The table gives calculated values for 8 crystals of space group P-1 that contain copper. It shows the density, lattice parameter c and formation energy. We used r2SCAN in VASP for all of them.

| crystal | density (g/cm³) | c (Å) | formation energy (eV/atom) |
|---|---|---|---|
| Na2Co4CuAgO8 | 6.332 | 5.753 | -1.2318 |
| CuWSe4 | 7.187 | 7.652 | -0.1525 |
| AlCuPt2F12 | 6.010 | 8.727 | -2.0924 |
| CuIr | 15.378 | 6.043 | 0.4376 |
| CuWO4 | 7.740 | 5.861 | -1.7995 |
| Zn2NiCuS8 | 4.285 | 5.870 | -0.3785 |
| AlCu | 5.499 | 6.318 | -0.2382 |
| CuWS4 | 5.426 | 7.314 | -0.3549 |

Looking at the density and the lattice parameter c together, we find no clear relation between them. The largest lattice parameter c belongs to AlCuPt2F12, with 8.727 Å. The smallest lattice parameter c belongs to Na2Co4CuAgO8, with 5.753 Å.